# Exercise on point defects in crystals that contain tantalum: distance to the site's neighbours and maximum gap near the Fermi level

For this exercise we calculated the distance to the site's neighbours and maximum gap near the Fermi level of 17 point defects in crystals that contain tantalum with PBE, using VASP 6.6.1, and collected the results in the table.

| crystal | crystal structure | defect | mean distance to neighbours (Å) | max. gap near the Fermi level (eV) |
|---|---|---|---|---|
| LiTaO3 | R3c | 25% Hf | 2.0805 | 3.78 |
| Y2TaNbO8 | C2 | Al-doped, cell of 24 atoms | 2.4555 | 3.46 |
| Ba2TaBiO6 | R-3 | Hf-doped, cell of 40 atoms | 2.1641 | 2.48 |
| Li5TaO5 | C2/m | 10% F | 2.1997 | 3.89 |
| K2TaNbO6 | Fm-3m | Ti-doped, cell of 40 atoms | 2.0202 | 1.72 |
| Ta3Al3N8 | R-3m | P-doped, cell of 28 atoms | 2.3150 | 0.29 |
| Ba2YTaO6 | Fm-3m | Mo-doped, cell of 40 atoms | 1.9916 | 2.23 |
| YTaO4 | P2/c | Ti-doped, cell of 24 atoms | 2.0519 | 3.62 |
| LiTa2AgO6 | R3 | Pb-doped, cell of 40 atoms | 2.6106 | 2.10 |
| Ta3SbO10 | Pm | 5% N | 2.0471 | 0.85 |
| TaNO | P2_1/c | 12.5% S | 2.3634 | 1.70 |
| Li2TaNbS6 | Pmc2_1 | W-doped, cell of 40 atoms | 2.4297 | 0.41 |
| Na2TaNbO6 | R3 | Cd-doped, cell of 30 atoms | 2.5129 | 2.47 |
| K2TaBiO6 | Fm-3m | H-doped, cell of 30 atoms | 2.1236 | 1.70 |
| KLiTa2O6 | R3 | W-doped, cell of 40 atoms | 1.9670 | 2.01 |
| Ta3VO10 | Pm | 10% Cl | 2.4455 | 0.75 |
| Ta2O5 | Pmmn | 10% F | 2.0961 | 2.28 |

We looked for a link between the distance to the site's neighbours and the maximum gap near the Fermi level in this table and found none that is clear. With a distance to the site's neighbours of 2.4555 Å and 2.4455 Å, Al-doped Y2TaNbO8 and Ta3VO10 with 10% Cl are almost alike in this respect. Their maximum gap near the Fermi level is not: 3.46 eV against 0.75 eV. Among the crystals that contain yttrium, 3 in number, the maximum gap near the Fermi level averages 3.10 eV. The other crystals average 1.89 eV.